I computed change in volume per atom and distance to the site's neighbours for 6 point defects in crystals that contain indium with PET-MAD-S 1.6+D3(BJ), using UPET 0.3.1. The results are in the table.

| crystal | crystal structure | defect | change in volume (%) | mean distance to neighbours (Å) |
|---|---|---|---|---|
| AlGa2InAs4 | R3m | N-doped, cell of 32 atoms | −3.6 | 2.11 |
| In6As5N | P31m | Ga-doped, cell of 36 atoms | −1.3 | 1.97 |
| Ga7InAs8 | Cm | Si-doped, cell of 32 atoms | −0.3 | 2.40 |
| Y2ScInN4 | R3m | 25% O | −0.2 | 2.39 |
| AlGaIn2Sb4 | Cm | Hg-doped, cell of 32 atoms | 0.8 | 2.77 |
| GaInS2 | R3m | 25% Sb | 7.1 | 2.68 |

The change in volume per atom is largest for GaInS2 with 25% Sb, with 7.1 %, and smallest for N-doped AlGa2InAs4, with −3.6 %. Crystals with a larger change in volume per atom mostly have a larger distance to the site's neighbours too. Ga-doped In6As5N and N-doped AlGa2InAs4 go against this. Ga-doped In6As5N has the larger change in volume per atom (−1.3 % against −3.6 %), yet its distance to the site's neighbours is smaller: 1.97 Å against 2.11 Å.